This table collects calculated density, volume per atom, formation energy and density of states near the Fermi level for 11 crystals of space group Fm-3m, obtained with PBEsol in Quantum ESPRESSO 7.5.

| crystal | density (g/cm³) | volume per atom (Å³) | formation energy (eV/atom) | DOS within 0.2 eV of the Fermi level (states/eV per atom) |
|---|---|---|---|---|
| AgW2O6 | 8.402 | 12.6 | -1.843 | 0.15 |
| LaYTi2O6 | 5.988 | 11.6 | -3.203 | 0.38 |
| TiTaGe2O6 | 6.511 | 12.0 | -1.985 | 0.43 |
| Ba2LiRuO6 | 6.197 | 12.8 | -2.004 | 0.54 |
| Ir7W | 22.396 | 14.2 | -0.142 | 0.64 |
| Ba2NiMoS6 | 5.021 | 20.6 | -1.028 | 0.64 |
| CaLaNi2S6 | 4.526 | 17.9 | -0.931 | 0.65 |
| InW3 | 16.684 | 16.6 | 0.568 | 0.77 |
| Pt7Sb | 19.753 | 15.6 | -0.100 | 1.09 |
| GaPt7 | 20.039 | 14.9 | -0.225 | 1.13 |
| Li3La | 2.607 | 25.4 | 0.225 | 1.23 |

The formation energy and the density of states near the Fermi level tend to rise together across the table. AgW2O6 has a higher formation energy than Ba2LiRuO6, -1.843 eV/atom against -2.004 eV/atom. Its density of states near the Fermi level is nevertheless lower, 0.15 states/eV per atom against 0.54 states/eV per atom. The values of density of states near the Fermi level span from 1.23 states/eV per atom for Li3La down to 0.15 states/eV per atom for AgW2O6.